**Table of band gaps for crystals of space group Cm that contain arsenic**

Listed here are 6 crystals of space group Cm that contain arsenic with their band gaps, as calculated with PBE+D3(BJ) in GPAW. Before these calculations I relaxed the crystal structures with a different method, r2SCAN. Unlike the other columns, the mean atomic mass comes from the formula and not from any calculation.

| crystal | band gap (eV) | mean atomic mass (u) |
|---|---|---|
| AlGa3AsP3 | 1.491 | 50.5 |
| GaAlAs2 | 1.027 | 61.6 |
| Al2GaBAs4 | 0.310 | 54.3 |
| AlGa2In2As5 | 0.248 | 77.1 |
| GaInAs2 | 0.000 | 83.6 |
| AlGa3Sb3As | 0.000 | 84.5 |

Where one crystal has a higher mean atomic mass than another, its band gap is usually smaller. The tendency does not hold for GaAlAs2 and Al2GaBAs4: with 61.6 u the mean atomic mass of GaAlAs2 is higher than the 54.3 u of Al2GaBAs4, while the band gap of GaAlAs2, 1.027 eV, is larger than that of Al2GaBAs4, 0.310 eV. PBE+D3(BJ) usually gives band gaps below the measured ones.